# Crystals of two elements compared by effective electron mass and band gap

None of the numbers in this table were measured. They are the effective electron mass and band gap of 9 crystals of two elements, computed with GLLB-SC in GPAW. These calculations start from structures that had already been relaxed, using PBEsol rather than the method applied here. Only the mean atomic mass does not come from the calculations, since it is determined by the formula.

\begin{tabular}{lrrrr}
\hline
crystal & structure & mean atomic mass (u) & electron mass (mₑ) & band gap (eV) \\
\hline
BaTe & rock salt & 132.47 & 0.375 & 3.131 \\
ZnTe & P6\_3mc & 96.49 & 0.107 & 2.115 \\
CdS & zinc blende & 72.23 & 0.171 & 2.359 \\
Sn3N4 & P6\_3/m & 58.88 & 0.126 & 1.234 \\
Li3Bi & Fm-3m & 57.45 & 0.340 & 1.150 \\
ZrO2 & P2\_1/c & 41.07 & 1.589 & 6.658 \\
ZnO & rock salt & 40.69 & 0.224 & 2.260 \\
MgF2 & fluorite & 20.77 & 0.579 & 11.552 \\
Li3P & P6/mmm & 12.95 & 0.433 & 2.430 \\
\hline
\end{tabular}

No crystal here exceeds MgF2 in band gap, which reaches 11.552 eV, and none falls below Li3Bi, at 1.150 eV. There is a general tendency in the table for a larger effective electron mass to go along with a larger band gap. Compare Li3Bi and ZnTe: the effective electron mass is larger for Li3Bi (0.340 mₑ, against 0.107 mₑ), while the band gap is smaller (1.150 eV, against 2.115 eV).